# Electron affinity and mean nearest-neighbour distance in films with (11-20) faces

The values in the following table are the electron affinity and mean nearest-neighbour distance of 8 films with (11-20) faces. I obtained them from AM05 calculations carried out in SIESTA 5.4.2.

```
crystal           crystal structure   film  electron affinity (eV)  mean nearest-neighbour distance (Å)
Ca2SbBr(11-20)                P-6m2  5.3 Å                   2.158                                 3.00
TiHgN2(11-20)                  P3m1  5.1 Å                   2.736                                 1.91
ZnTe(11-20)                wurtzite  6.4 Å                   3.035                                 2.61
AlP(11-20)                 wurtzite  3.9 Å                   3.637                                 2.32
NaBiSeS(11-20)                  R3m  6.1 Å                   3.723                                 2.72
Cd2SeS(11-20)                  P3m1  6.3 Å                   3.857                                 2.53
ZnCd2SeS2(11-20)               P3m1  8.3 Å                   3.861                                 2.42
Hg2TeS(11-20)                   R3m  6.6 Å                   3.867                                 2.59
```

The electron affinity ranges from 2.158 eV for Ca2SbBr(11-20) to 3.867 eV for Hg2TeS(11-20). I find no clear connection between electron affinity and mean nearest-neighbour distance among these crystals. I compared the 4 crystals that contain sulfur with the remainder. Their mean electron affinity is 3.827 eV, that of the others 2.892 eV.